Net spin moments per atom in a set of crystals of three elements

For this report, the net spin moments per atom of 10 crystals of three elements were calculated with LDA using SIESTA 5.4.2, and the results are collected in the following table. The crystal structures used here had already been relaxed with PBE+D3(BJ) before these calculations were carried out. Unlike the other columns, the mean atomic mass was not calculated but taken from the formula of each crystal.

| crystal | structure | net moment per atom (μB) | mean atomic mass (u) |
|---|---|---|---|
| LiTi3O6 | P-3m1 | 0.097 | 24.7 |
| VSnS4 | P-6m2 | 0.000 | 49.6 |
| VBrCl | Cm | 0.000 | 55.4 |
| VWS4 | P-3m1 | 0.000 | 60.5 |
| VReS4 | P-3m1 | 0.036 | 60.9 |
| Hf3V2S10 | P-3m1 | 0.137 | 63.9 |
| V2TeSe3 | Pmn2_1 | 0.261 | 77.7 |
| CrSiTe3 | R-3 | 0.600 | 92.6 |
| VPtTe4 | C2/m | 0.239 | 126.1 |
| Hf3V2Te10 | P-3m1 | 0.162 | 127.6 |

A mean net spin moment per atom of 0.316 μB is found for the 4 crystals that contain tellurium, against 0.045 μB for all the others. Crystals with a larger net spin moment per atom tend to have a higher mean atomic mass as well, although this is a general tendency and not a strict rule. When LiTi3O6 and VWS4 are compared, the tendency is reversed: LiTi3O6 has the larger net spin moment per atom, 0.097 μB against 0.000 μB, yet its mean atomic mass is lower, 24.7 u against 60.5 u.